# Crystals of two elements and their calculated transverse speed of sound, shear modulus and elastic constant C12

For 14 crystals of two elements, the transverse speed of sound, shear modulus and elastic constant C12 were obtained from PET-MAD-S 1.6+D3(BJ) calculations carried out in UPET 0.3.1, and the results are compiled below. The mean atomic mass is not a calculated result but follows directly from the chemical formula.

```
crystal     structure  transverse speed of sound (km/s)  mean atomic mass (u)  shear modulus (GPa)  C12 (GPa)
HgSe      zinc blende                              1.21                139.78                 11.7         44
HgS       zinc blende                              1.18                116.33                 10.5         53
TaP            I4_1md                              3.02                105.96                104.0        135
TaN            I4_1md                              4.01                 97.48                245.5        112
GaSb         wurtzite                              2.37                 95.74                 31.4         35
InAs         wurtzite                              2.16                 94.87                 26.2         44
SrSe        rock salt                              2.63                 83.30                 31.6         14
InP       zinc blende                              2.49                 72.90                 29.6         54
HfO2             Pa-3                              3.27                 70.16                109.5        174
BeTe         wurtzite                              2.70                 68.31                 37.2         35
AlAs         wurtzite                              3.27                 50.95                 39.9         49
CaS         rock salt                              4.03                 36.07                 42.7         23
Mg2Si    antifluorite                              5.02                 25.56                 51.4         28
SiC       zinc blende                              7.32                 20.05                174.2        132
```

The transverse speeds of sound range from 1.18 km/s for HgS to 7.32 km/s for SiC. A higher transverse speed of sound is generally accompanied by a higher shear modulus, although the trend is not strict.

This tendency is not followed by CaS and HfO2. Although the transverse speed of sound of CaS is higher (4.03 km/s against 3.27 km/s), its shear modulus of 42.7 GPa is lower than the 109.5 GPa of HfO2. Although the transverse speeds of sound of TaN and CaS are almost equal, at 4.01 km/s and 4.03 km/s, their shear moduli differ markedly, at 245.5 GPa and 42.7 GPa.